The table lists the band gap, volume per atom and elastic constant C44 of 9 crystals that contain lithium, calculated with PBE+D4 in CP2K.

```
crystal                     band gap (eV)  volume per atom (Å³)  C44 (GPa)
BaLiCl3 (cubic perovskite)            4.3                  22.9      21.62
Li2CdSiSe4 (I-4)                      2.4                  23.9      21.82
Li2Te (antifluorite)                  2.4                  22.1      22.49
Li2Se (antifluorite)                  2.9                  17.5      30.20
Li4SeS (R-3m)                         3.3                  16.4      30.64
Li2S (antifluorite)                   3.4                  14.9      36.05
BaLiH3 (cubic perovskite)             2.3                  12.4      44.25
LiAu (CsCl type)                      0.0                  14.4      48.08
Li2O (antifluorite)                   5.0                   8.1      59.26
```

The elastic constant C44 ranges from 21.62 GPa for BaLiCl3 to 59.26 GPa for Li2O. As a tendency, volume per atom and elastic constant C44 move in opposite directions across these crystals. Compare Li2CdSiSe4 and BaLiCl3: the volume per atom is 23.9 Å³ for Li2CdSiSe4 and 22.9 Å³ for BaLiCl3, yet the elastic constant C44 of Li2CdSiSe4, 21.82 GPa, is higher than that of BaLiCl3, 21.62 GPa. Measured band gaps are usually larger than those obtained with PBE+D4.